**Crystals that contain cadmium and their effective hole mass and band gap**

We calculated the effective hole mass and band gap of 16 crystals that contain cadmium at the PBE+D3(BJ) level with VASP. The values are listed in the table below.

```
crystal     structure  hole mass (mₑ)  band gap (eV)
MgCdSn2O4          Pm             1.2            0.6
Mg2CdSn3O6       P4mm             1.2            0.6
Cd8Se3S5         P3m1             0.3            0.6
ZnCdTeSe         P3m1             0.2            0.7
CdSbS3           C2/m             0.6            0.7
Zn2CdHgS4        P3m1             0.4            0.8
ZnCd2SnO4        Pmm2             4.2            0.9
CdHg3I8         P-42m             0.5            1.2
CdPb3O4          P4mm             0.9            1.4
CdHg3Br8         Pmm2             0.7            1.5
CdPtCl6          R-3m             2.5            1.7
ZnBe2CdTe4         Cm             0.3            1.8
CdPbI4           P3m1             1.0            1.9
CdHgBr2Cl2     P2_1/m             1.2            2.0
ZnCdBr2Cl2         Cm             1.1            3.1
MgCdBr2Cl2         Cm             1.1            3.3
```

Of the crystals listed, 4 contain chlorine. Their band gap averages 2.5 eV, whereas the remaining crystals average 1.1 eV. No clear relation between the band gap and the effective hole mass is apparent in this table.